Defect formation energy, maximum shift of a host atom and gap between filled and empty levels across oxygen interstitials

Here are defect formation energy, maximum shift of a host atom and gap between filled and empty levels for 9 oxygen interstitials. All values come from PBEsol calculations run in CP2K.

| crystal | crystal structure | defect | defect formation energy (eV) | max. shift of a host atom (Å) | gap between filled and empty levels (eV) |
|---|---|---|---|---|---|
| Si | Ia-3 | O interstitial, cell of 33 atoms | -3.0 | 0.420 | 0.0 |
| KSnAs | P6_3mc | O interstitial, cell of 25 atoms | -2.3 | 0.342 | 0.3 |
| YPtBi | R3m | O interstitial, −1.5% biaxial strain in the (111) plane, cell of 25 atoms | -1.6 | 0.455 | 0.0 |
| Al3Ga2InAs6 | Cm | O interstitial, cell of 25 atoms | -1.5 | 0.434 | 0.7 |
| PbTe | rock salt | O interstitial, cell of 33 atoms | -0.4 | 0.724 | 0.4 |
| PbSe | rock salt | O interstitial, cell of 33 atoms | -0.1 | 0.605 | 0.2 |
| CsBr | rock salt | O interstitial, cell of 33 atoms | 1.1 | 0.484 | 2.5 |
| SrTiO3 | P4mm | O interstitial, cell of 31 atoms | 1.4 | 0.693 | 1.8 |
| GeO2 | Pa-3 | O interstitial, cell of 25 atoms | 4.6 | 0.572 | 0.8 |

On the whole, crystals with a larger gap between filled and empty levels also have a higher defect formation energy, though not every pair follows this. Not every pair follows it. For the O interstitial in Al3Ga2InAs6 the gap between filled and empty levels is 0.7 eV and for the O interstitial in PbSe it is 0.2 eV, but the defect formation energy of the O interstitial in Al3Ga2InAs6 (-1.5 eV) is lower than that of the O interstitial in PbSe (-0.1 eV). Likewise for the O interstitial in CsBr and the O interstitial in GeO2: with 2.5 eV against 0.8 eV, the O interstitial in CsBr has the larger gap between filled and empty levels, yet the O interstitial in CsBr is the one whose defect formation energy is lower (1.1 eV vs. 4.6 eV). The O interstitial in GeO2 comes out with the highest defect formation energy, 4.6 eV. The lowest defect formation energy belongs to the O interstitial in Si, at -3.0 eV.

The defect energies listed are for neutral defects, with the pure elements as the source and sink of atoms.